## Results for crystals that contain hafnium: bulk modulus and elastic constant C33

Using the unnamed code at the PBEsol level, we calculated the bulk modulus and elastic constant C33 of 13 crystals that contain hafnium. The values are listed below.

```
crystal    structure  bulk modulus (GPa)  C33 (GPa)
Hf2SiGeS2      P-4m2               142.0     260.81
HfTiZn2O6         R3               198.5     273.74
ZrHf2NbN4      I-4m2               290.2     645.41
HfTiN2           R3m               205.6     339.30
Hf2SiSnO8      I-4m2               208.2     439.54
HfTi2TaN4      I-4m2               306.7     663.98
HfWMoC3         P3m1               330.3     502.28
HfNbSi2         R-3m               142.2     182.33
HfV2C3         P-3m1               292.9     555.93
Hf2TiNbN4      I-4m2               295.2     648.98
Zr2HfC2N        P3m1               249.6     478.45
HfMo2C3        P-3m1               321.0     479.16
MgHfF6           R-3                56.4      91.02
```

Of the crystals in the table, HfWMoC3 has the highest bulk modulus (330.3 GPa) and MgHfF6 the lowest bulk modulus (56.4 GPa). There is a general tendency for the elastic constant C33 to rise with the bulk modulus: a higher bulk modulus mostly goes with a higher elastic constant C33. Compare HfWMoC3 with Hf2TiNbN4: HfWMoC3 has the higher bulk modulus (330.3 GPa against 295.2 GPa) but the lower elastic constant C33 (502.28 GPa against 648.98 GPa). Of the crystals in the table, 4 contain carbon. Their mean bulk modulus is 298.4 GPa, whereas that of the rest is 205.0 GPa.